The table lists the maximum atomic spin moment, volume per atom and formation energy of 16 crystals that contain aluminium, calculated with PBE+U in VASP. The formula, not the calculation, gives the mean atomic mass.

| crystal | max. spin moment of an atom (μB) | mean atomic mass (u) | volume per atom (Å³) | formation energy (eV/atom) |
|---|---|---|---|---|
| BaCrAlO4 (C2) | 2.92 | 40.04 | 15.76 | -2.868 |
| VAl2Fe3O8 (C2/m) | 3.74 | 28.60 | 10.59 | -2.386 |
| Al2Co2Bi2O9 (Pbam) | 0.00 | 48.92 | 12.16 | -2.122 |
| Gd6Al4Pt13 (Im-3m) | 6.91 | 155.98 | 19.17 | -1.148 |
| EuAl2Ge2O8 (P-3) | 6.74 | 36.86 | 15.14 | -2.872 |
| Eu2AlHg6 (C2/m) | 6.76 | 170.49 | 27.33 | -0.293 |
| ScMn4AlO7 (P6_3/mmc) | 4.56 | 31.05 | 12.71 | -2.590 |
| SrAl2Fe2O6 (I4cm) | 3.74 | 31.75 | 15.10 | -2.375 |
| Ba6Gd2Al4O15 (C2) | 6.84 | 55.05 | 16.33 | -3.418 |
| Gd2Al6AuSi4 (R-3m) | 6.93 | 60.44 | 20.06 | -0.385 |
| K3Gd3AlAs4 (P6_3mc) | 7.15 | 83.25 | 28.78 | -0.674 |
| Cs2V2Al2O9 (P-1) | 0.00 | 37.71 | 19.37 | -2.769 |
| GdAlGa6Ag3 (R-3c) | 6.94 | 84.20 | 19.07 | -0.183 |
| Al2Co2Sb2O9 (Pbam) | 0.00 | 37.29 | 11.89 | -2.154 |
| Al2NiF9 (Cmcm) | 2.35 | 23.64 | 13.16 | -3.208 |
| GdAl3Pt2 (P6/mmm) | 6.92 | 104.73 | 18.10 | -1.007 |

Of these crystals, GdAlGa6Ag3 has the highest formation energy, at -0.183 eV/atom, and Ba6Gd2Al4O15 the lowest formation energy, at -3.418 eV/atom. A higher mean atomic mass tends to go with a higher formation energy. Ba6Gd2Al4O15 and VAl2Fe3O8 run against the tendency. Ba6Gd2Al4O15 has the higher mean atomic mass, 55.05 u against 28.60 u, yet the lower formation energy, -3.418 eV/atom against -2.386 eV/atom. Mean formation energy: -2.617 eV/atom for the 9 crystals that contain oxygen, -0.985 eV/atom for the rest.